## Table of formation energy, volume per atom and density for crystals of four elements

I ran PBE calculations in VASP for 11 crystals of four elements and collected their formation energy, volume per atom and density in the table below. Unlike the calculated columns, the mean atomic mass needs nothing beyond the formula.

```
crystal,structure,formation energy (eV/atom),volume per atom (Å³),mean atomic mass (u),density (g/cm³)
Lu4TiSe4O4,C2/m,-2.660,18.28,87,7.880
Nb3RuCN2,I4mm,-0.470,11.86,60,8.398
LaTi2CuO6,P4/mmm,-2.659,11.81,39,5.540
NaAgIBr,R3m,-0.909,29.35,84,4.777
TiAlCoAg,P4mm,-0.284,14.64,60,6.850
Pt3IrSi3Ge,Pm,-0.635,15.46,117,12.549
Ag6AsNO8,P23,-0.289,14.14,54,6.344
ZrHf2NbO8,P-42m,-3.184,11.19,56,8.271
HfNiIr2Si4,Pm,-0.438,14.77,92,10.315
AlB5P2N4,Cm,-0.499,10.83,17,2.542
CoAuAs2S2,P2_1,-0.174,17.27,78,7.528
```

Of all entries, NaAgIBr shows the largest volume per atom (29.35 Å³), while AlB5P2N4 shows the smallest volume per atom (10.83 Å³). I see a tendency for the mean atomic mass to follow the volume per atom: where the volume per atom is larger, the mean atomic mass is mostly higher too. Not every crystal fits. Compared with Pt3IrSi3Ge, NaAgIBr has a larger volume per atom (29.35 Å³ versus 15.46 Å³) but a lower mean atomic mass (84 u versus 117 u). Crystals that contain silver (3 of them) average 19.38 Å³ in volume per atom, while the remaining ones average 13.93 Å³.